## Current results on Fermi velocity and density of states near the Fermi level for crystals of space group P2/m

In this round I calculated Fermi velocity and density of states near the Fermi level for 9 crystals of space group P2/m using GPAW with revPBE, and I list the values here. I did not relax the structures in this step. They come from an earlier relaxation with PBEsol. The mean atomic mass column is taken from the formulas and not from any of the runs.

| crystal | mean Fermi velocity (×10⁵ m/s) | mean atomic mass (u) | DOS within 0.2 eV of the Fermi level (states/eV per atom) |
|---|---|---|---|
| TaNbMo2 | 6.2 | 116.4 | 0.654 |
| NbWMo2 | 7.5 | 117.2 | 0.460 |
| TiNbMo2 | 3.9 | 83.2 | 1.135 |
| TaNb2Re | 5.7 | 138.2 | 0.683 |
| Nb2VRe | 5.0 | 105.7 | 0.758 |
| Al2CoCu | 4.2 | 44.1 | 0.554 |
| Al2CuRh | 7.0 | 55.1 | 0.336 |
| Al2NiCu | 6.7 | 44.1 | 0.359 |
| Al2CuPt | 7.5 | 78.1 | 0.318 |

On the whole, a lower Fermi velocity is mostly found in the crystals whose density of states near the Fermi level is higher. The trend fails for TaNb2Re and Al2CoCu. TaNb2Re leads in density of states near the Fermi level, 0.683 states/eV per atom to 0.554 states/eV per atom, and yet its Fermi velocity of 5.7 ×10⁵ m/s is higher than the 4.2 ×10⁵ m/s of Al2CoCu. Among these results, Al2CuPt has the lowest density of states near the Fermi level (0.318 states/eV per atom) and TiNbMo2 the highest density of states near the Fermi level (1.135 states/eV per atom).